**Electron affinity, band gap and ionisation energy of single layers**

This table gives calculated values of the electron affinity, band gap and ionisation energy for 9 single layers. All calculations were carried out with MS2 in GPAW 26.7.0. Structural relaxation was done beforehand, with r2SCAN.

| crystal | electron affinity (eV) | band gap (eV) | ionisation energy (eV) |
|---|---|---|---|
| HfSeS | 5.03 | 1.1 | 6.137 |
| Hf2TeSeS2 | 4.95 | 0.6 | 5.591 |
| MoSeS | 4.28 | 1.5 | 5.793 |
| ZnI2 | 4.01 | 2.3 | 6.324 |
| WSeS | 3.87 | 1.7 | 5.533 |
| CdI2 | 3.76 | 2.8 | 6.592 |
| Ga8Se5S3 | 3.66 | 2.5 | 6.153 |
| ZnBr2 | 3.36 | 3.9 | 7.274 |
| MgI2 | 2.50 | 4.2 | 6.737 |

As the ionisation energy becomes higher, the band gap mostly becomes larger too, with some exceptions. Compare HfSeS with WSeS: HfSeS has the higher ionisation energy (6.137 eV against 5.533 eV) but the smaller band gap (1.1 eV against 1.7 eV). Averaged over the 5 crystals that contain sulfur, the ionisation energy is 5.841 eV. The remaining crystals average 6.732 eV. At the top of the range for ionisation energy is ZnBr2, with 7.274 eV. At the bottom is WSeS, with 5.533 eV.